Calculated minimum optical phonon frequency and bulk modulus of crystals of four elements

We calculated the minimum optical phonon frequency and bulk modulus of 14 crystals of four elements. The method was PET-OMat-S, and the program was UPET 0.3.1.

| crystal | structure | min. optical phonon at Γ (cm⁻¹) | bulk modulus (GPa) |
|---|---|---|---|
| Hf2Ti3B2C3 | Cm | 153.6 | 210 |
| MnFeCo2Ni4 | C2/m | 116.0 | 183 |
| Sc2Co3Ru3C2 | P-4m2 | 107.5 | 210 |
| Sc2AlBiO6 | R3 | 107.0 | 159 |
| MnCr3GaIn | P4mm | 98.5 | 131 |
| LuZnInNi | F-43m | 97.4 | 90 |
| CoNi2Si3Ge3 | I-4m2 | 85.5 | 135 |
| PdIrSiGe | Pm | 81.8 | 159 |
| Al8Ni6CuPt | Pmmm | 73.9 | 155 |
| Sr2TiCrO6 | P4/mmm | 73.4 | 157 |
| AlInCdO4 | R3m | 71.6 | 145 |
| Al3In3As5P | P3m1 | 32.7 | 58 |
| Mg3Zn2Cd3Se8 | Pm | 31.9 | 47 |
| Rb2SrPbBr6 | P2_1/c | 15.9 | 16 |

The minimum optical phonon frequency is highest for Hf2Ti3B2C3 (153.6 cm⁻¹) and lowest for Rb2SrPbBr6 (15.9 cm⁻¹). The table shows a trend. When the minimum optical phonon frequency is higher, the bulk modulus is mostly higher too. Among the departures from this tendency is MnCr3GaIn. Its minimum optical phonon frequency of 98.5 cm⁻¹ exceeds the 73.4 cm⁻¹ of Sr2TiCrO6, whereas its bulk modulus (131 GPa) is lower than the 157 GPa found for Sr2TiCrO6.

Keep in mind that these calculations do not show whether every crystal can be made. Some exist only on paper.